### Maximum zone-centre phonon frequency without LO shift, band gap, minimum optical phonon frequency and lattice parameter a for a set of crystals of space group I-4m2 that contain germanium

We calculated the maximum zone-centre phonon frequency without LO shift, band gap, minimum optical phonon frequency and lattice parameter a of 8 crystals of space group I-4m2 that contain germanium with HSE06. The calculations used the unnamed code. The table gives the results.

```
crystal    max. phonon at Γ, no LO shift (cm⁻¹)  band gap (eV)  min. optical phonon at Γ (cm⁻¹)  a (Å)
SrZnCuGe2                                 227.1           0.00                             62.3   4.28
SrCuAgGe2                                 214.7           0.00                             61.5   4.40
SrCuAuGe2                                 222.1           0.00                             40.5   4.40
Zr2SiGeO8                                 982.4           6.50                            132.3   6.66
SiGeSn2O8                                 973.0           3.67                            110.6   6.51
Hf2SiGeO8                                 992.9           6.89                            136.7   6.64
Ti2SiGeO8                                 988.3           4.42                            114.8   6.29
SrCuPdGe2                                 199.5           0.00                             46.7   4.38
```

In most cases, a higher minimum optical phonon frequency goes with a larger band gap. In the series Ti2SiGeO8 4.42 eV, Zr2SiGeO8 6.50 eV, Hf2SiGeO8 6.89 eV, one element moves down its group. The band gap rises at each step. The mean band gap is 5.37 eV among the 4 crystals that contain oxygen and 0.00 eV among the remaining ones.